For 12 oxygen vacancies I calculated the maximum shift of a host atom, defect formation energy and outward shift of the neighbours with SevenNet-0+D3(BJ), using SevenNet 0.13.0. The results are in the table.

```
crystal     crystal structure                                               defect  max. shift of a host atom (Å)  defect formation energy (eV)  mean outward shift of neighbours (Å)
SnSiO4                     P2            O vacancy (site 4 of 6), cell of 35 atoms                            1.7                         2.835                                -0.177
ZnH2O2                      –                   O vacancy, sheet, cell of 34 atoms                            1.2                         3.593                                -1.202
GeSn3O8                  Pmmm            O vacancy (site 1 of 4), cell of 23 atoms                            0.7                         3.943                                -0.071
PbTiO3                   P4mm           O vacancy (next to 1 Ti), cell of 29 atoms                            0.5                         4.806                                 0.452
InGaZnO4                  R3m  O vacancy (next to 1 Ga and 3 In), cell of 27 atoms                            0.3                         4.838                                 0.052
K2TaNbO6                 Pmm2            O vacancy (site 5 of 5), cell of 29 atoms                            0.3                         4.922                                 0.264
Mg2Zn5O7                  R3m            O vacancy (site 6 of 7), cell of 41 atoms                            0.2                         4.999                                -0.151
La2Si3O9               P6_3/m            O vacancy (2-fold site), cell of 27 atoms                            0.4                         5.447                                -0.255
SiO2                    I-4m2            O vacancy (site 1 of 3), cell of 29 atoms                            0.3                         5.795                                -0.208
Ba3SrTa2O9              P-3m1            O vacancy (6-fold site), cell of 29 atoms                            0.4                         5.989                                 0.012
ScTaO4                   C2/c            O vacancy (4-fold site), cell of 23 atoms                            0.2                         6.336                                -0.054
Mg4ZnO5                  R-3m            O vacancy (site 2 of 3), cell of 39 atoms                            0.0                         7.782                                 0.012
```

- The O vacancy in SnSiO4 has the largest maximum shift of a host atom in the table, 1.7 Å, and the O vacancy in Mg4ZnO5 has the smallest maximum shift of a host atom, 0.0 Å.
- As a rule in this table, a higher defect formation energy goes together with a smaller maximum shift of a host atom.
- I note the O vacancy in Ba3SrTa2O9 against the O vacancy in Mg2Zn5O7 as an exception: the defect formation energy is 5.989 eV vs. 4.999 eV, so the defect formation energy of the O vacancy in Ba3SrTa2O9 is higher, while its maximum shift of a host atom, 0.4 Å, is larger than the 0.2 Å I get for the O vacancy in Mg2Zn5O7.

Neutral defects only. The pure elements are the reservoir for the atoms exchanged.